Calculated mean nearest-neighbour distance and Fermi velocity of crystals of space group I-4m2

Take 7 crystals of space group I-4m2. Their mean nearest-neighbour distance and Fermi velocity, as listed below, were obtained from PBEsol calculations in GPAW.

| crystal | mean nearest-neighbour distance (Å) | mean Fermi velocity (×10⁵ m/s) |
|---|---|---|
| PdGe | 2.550 | 6.51 |
| CoNiCuRu | 2.517 | 2.08 |
| GePb | 2.910 | 11.90 |
| TaAlGa2 | 2.685 | 3.86 |
| HgTe | 2.819 | 11.25 |
| TiGa2Ag | 2.721 | 4.26 |
| PtGe | 2.553 | 7.38 |

The mean nearest-neighbour distance and the Fermi velocity tend to move together. A larger mean nearest-neighbour distance usually comes with a higher Fermi velocity. There can be exceptions. Not every pair follows this. For TaAlGa2, the mean nearest-neighbour distance is 2.685 Å, above the 2.550 Å of PdGe. But the Fermi velocity of TaAlGa2 is 3.86 ×10⁵ m/s, which is lower than the 6.51 ×10⁵ m/s of PdGe. GePb has the largest mean nearest-neighbour distance here, 2.910 Å. CoNiCuRu has the smallest, 2.517 Å.